We ran HLE17 in VASP on 8 crystals that contain hydrogen. What came out is the band gaps you see in the table. Structures first, then these numbers. The structures were relaxed with r2SCAN+D3(BJ). Don't count the mean atomic mass as a result. It comes from the formula alone.

| crystal | structure | mean atomic mass (u) | band gap (eV) |
|---|---|---|---|
| TeH5C9ClO | P-1 | 17.19 | 1.0 |
| SnH9C3Cl | P2_1/m | 14.23 | 5.5 |
| SnH9C3Br | P2_1/m | 17.41 | 5.1 |
| H2C3S2 | P2_1/c | 14.60 | 1.8 |
| SnH9C3I | P2_1/m | 20.77 | 4.3 |
| H5SeC9ClO | P-1 | 14.33 | 1.3 |
| H5C9SClO | P-1 | 11.57 | 1.5 |
| H3SeC4 | P2_1/c | 16.25 | 2.5 |

For the band gap, the two ends are SnH9C3Cl at 5.5 eV and TeH5C9ClO at 1.0 eV. The mean atomic mass doesn't tell you much about the band gap here. They aren't related in any clear way. Here's a pair worth a look. Mean atomic mass: 17.19 u for TeH5C9ClO, 17.41 u for SnH9C3Br. Close. Band gap: 1.0 eV and 5.1 eV. Not close.